## Calculated band gap, ionisation energy and electron affinity of films with (11-20) faces that contain tellurium

Below are 16 films with (11-20) faces that contain tellurium with their band gap, ionisation energy and electron affinity, as calculated using GPAW with LDA. Prior to the calculations, each structure was relaxed with PBEsol.

```
crystal	crystal structure	film	band gap (eV)	ionisation energy (eV)	electron affinity (eV)
MgCdTeS(11-20)	P3m1	8.6 Å	1.766	6.025	4.259
Zn2TeSe(11-20)	P3m1	4.1 Å	2.881	5.948	3.067
MgCdTe2(11-20)	P3m1	9.1 Å	1.995	5.869	3.874
LiInTe2(11-20)	P3m1	9.0 Å	0.980	5.571	4.591
ZnCdTe2(11-20)	R3m	6.6 Å	1.601	5.437	3.837
HgCdTe2(11-20)	P3m1	9.2 Å	1.110	5.410	4.301
Zn2HgTe3(11-20)	P3m1	8.8 Å	1.210	5.309	4.099
Hg3Te2Se(11-20)	P3m1	9.1 Å	0.563	5.229	4.666
AlAuTe2(11-20)	P3m1	8.8 Å	1.131	5.219	4.088
InAuTe2(11-20)	P3m1	9.1 Å	0.853	5.118	4.266
Al2TeC(11-20)	R3m	7.3 Å	0.780	4.900	4.120
SnPbTeSe(11-20)	R3m	8.8 Å	0.685	4.833	4.148
MnTe(11-20)	wurtzite	4.4 Å	0.278	4.816	4.538
Pb2TeSe(11-20)	R-3m	8.9 Å	0.903	4.807	3.904
TlBiTeSe(11-20)	R3m	8.7 Å	0.743	4.796	4.053
GeTe(11-20)	R3m	16.6 Å	0.631	4.777	4.146
```

Crystals with a larger band gap mostly have a higher ionisation energy as well, though not in every case. One exception: Pb2TeSe(11-20) has the larger band gap (0.903 eV against 0.563 eV for Hg3Te2Se(11-20)), yet its ionisation energy (4.807 eV) is lower than that of Hg3Te2Se(11-20) (5.229 eV). Another departure from the trend involves Zn2HgTe3(11-20) and LiInTe2(11-20). Although the band gap of Zn2HgTe3(11-20) is larger (1.210 eV versus 0.980 eV), its ionisation energy of 5.309 eV is lower than the value of 5.571 eV for LiInTe2(11-20). Of the crystals in the table, 4 contain cadmium. Their mean ionisation energy is 5.685 eV, compared with 5.110 eV for the remainder. Of all entries, MgCdTeS(11-20) has the highest ionisation energy at 6.025 eV, while GeTe(11-20) has the lowest at 4.777 eV.